This table collects 6 crystals of space group Pa-3 together with their lattice parameter a and density. The values come from calculations with vdW-DF-cx, run in SIESTA 5.4.2. The mean atomic mass only depends on which atoms are in the formula, so it is not part of the calculated results.

```
crystal  mean atomic mass (u)   a (Å)  density (g/cm³)
N                       14.01  5.5113              1.1
WS2                     82.65  5.8818              8.1
MoP2                    52.63  5.9523              5.0
RuSe2                   86.34  6.0142              7.9
OsSe2                  116.06  6.0311             10.5
GeS2                    45.58  6.0448              4.1
```

The density runs from 1.1 g/cm³ for N up to 10.5 g/cm³ for OsSe2. There is a tendency here: a higher density usually goes along with a higher mean atomic mass. The trend is not followed by WS2 and RuSe2. The density of WS2 is higher (8.1 g/cm³, against 7.9 g/cm³ for RuSe2), while the mean atomic mass of WS2, at 82.65 u, is lower than the 86.34 u of RuSe2.